Crystals that contain lead: density, mean nearest-neighbour distance and band gap

Calculated density, mean nearest-neighbour distance and band gap of 7 crystals that contain lead (PW91, VASP 6.6.1).

```
crystal     structure  density (g/cm³)  mean nearest-neighbour distance (Å)  band gap (eV)
Cs2PbCl6        Fm-3m             3.60                                 2.85          1.418
Cs4PbI6          R-3c             4.17                                 3.52          3.431
Cd2SnPb2S5        R3m             6.35                                 2.85          0.697
Pb2SO5           C2/m             6.71                                 1.81          3.168
GePbSe2        P4/mmm             6.80                                 2.99          0.000
VSnPbC           P3m1             7.56                                 2.24          0.000
Pb4Te2SeS        P2/m             7.83                                 3.11          0.578
```

With density values of 6.71 g/cm³ and 6.80 g/cm³, Pb2SO5 and GePbSe2 are close, yet their band gap differs clearly: 3.168 eV against 0.000 eV. As the density rises, the band gap mostly falls. Pb4Te2SeS is an exception: its density is higher than that of GePbSe2 (7.83 g/cm³ against 6.80 g/cm³), yet its band gap is larger (0.578 eV against 0.000 eV).